## Lattice parameter a, maximum zone-centre phonon frequency without LO shift and minimum optical phonon frequency across crystals of space group Imma that contain sulfur

The table lists lattice parameter a, maximum zone-centre phonon frequency without LO shift and minimum optical phonon frequency for 6 crystals of space group Imma that contain sulfur, calculated at the SevenNet-0 level with SevenNet.

| crystal | a (Å) | max. phonon at Γ, no LO shift (cm⁻¹) | min. optical phonon at Γ (cm⁻¹) |
|---|---|---|---|
| PtSnS4 | 7.23 | 329.08 | 39.9 |
| BaPdS2 | 7.11 | 279.34 | 56.3 |
| TiSnS4 | 6.99 | 298.67 | 48.5 |
| MoSnS4 | 6.65 | 315.73 | -60.7 |
| YAlS3 | 6.52 | 390.02 | -93.9 |
| PdSnS2 | 6.44 | 331.59 | 36.8 |

Lattice parameter a and minimum optical phonon frequency tend to increase together across the table. One departure: PtSnS4 exceeds BaPdS2 in lattice parameter a (7.23 Å against 7.11 Å), while its minimum optical phonon frequency of 39.9 cm⁻¹ is lower than the 56.3 cm⁻¹ of BaPdS2. Extremes of lattice parameter a: PtSnS4 at 7.23 Å and PdSnS2 at 6.44 Å. Phonon frequencies listed as negative are imaginary, so the structure in this form is not dynamically stable.